I ran PET-OMat-S calculations in UPET on 20 crystals that contain nickel to get their bulk modulus and elastic constant C13. The table gives the results.

| crystal | structure | bulk modulus (GPa) | C13 (GPa) |
|---|---|---|---|
| FeNi3CuPt3 | P-4m2 | 188 | 152 |
| Al2Ni3Cu3 | P-4m2 | 157 | 143 |
| Ti2Ni3S2 | R-3m | 131 | 102 |
| FeNi3PtIr3 | P-4m2 | 205 | 152 |
| MnFe2Ni2 | P4/mmm | 141 | 123 |
| FeNi3PdPt3 | P-4m2 | 193 | 153 |
| Co2NiPt | I4/mmm | 166 | 113 |
| In2Ni3 | R-3m | 108 | 57 |
| AlNiPt | I4mm | 182 | 163 |
| NiAuSnBi | P3m1 | 85 | 66 |
| NiAg | WC type | 129 | 76 |
| Ni3CuAu2Sn6 | P-3m1 | 92 | 66 |
| Ni3Ag4Rh | R3m | 135 | 84 |
| Fe2NiPt | P4/mmm | 173 | 137 |
| Co2NiPd | P4/mmm | 173 | 132 |
| Fe2Ni5Pt | P4/mmm | 124 | 87 |
| MgZn2Ni | P4/mmm | 83 | 72 |
| Co3Ni2 | P-3m1 | 165 | 81 |
| MnNi3Pt2 | P4/mmm | 185 | 153 |
| CoNi2Cu | P4mm | 184 | 149 |

The highest bulk modulus here belongs to FeNi3PtIr3, at 205 GPa. At the other end is MgZn2Ni, with 83 GPa. There is a tendency for the elastic constant C13 to be higher in crystals whose bulk modulus is higher, but it does not hold for every pair. An exception I find is FeNi3PtIr3, whose bulk modulus (205 GPa) is higher than that of AlNiPt (182 GPa) while its elastic constant C13 (152 GPa) is lower than that of AlNiPt (163 GPa). For the 8 entries that contain platinum, the mean bulk modulus comes to 177 GPa, compared with 132 GPa for all others.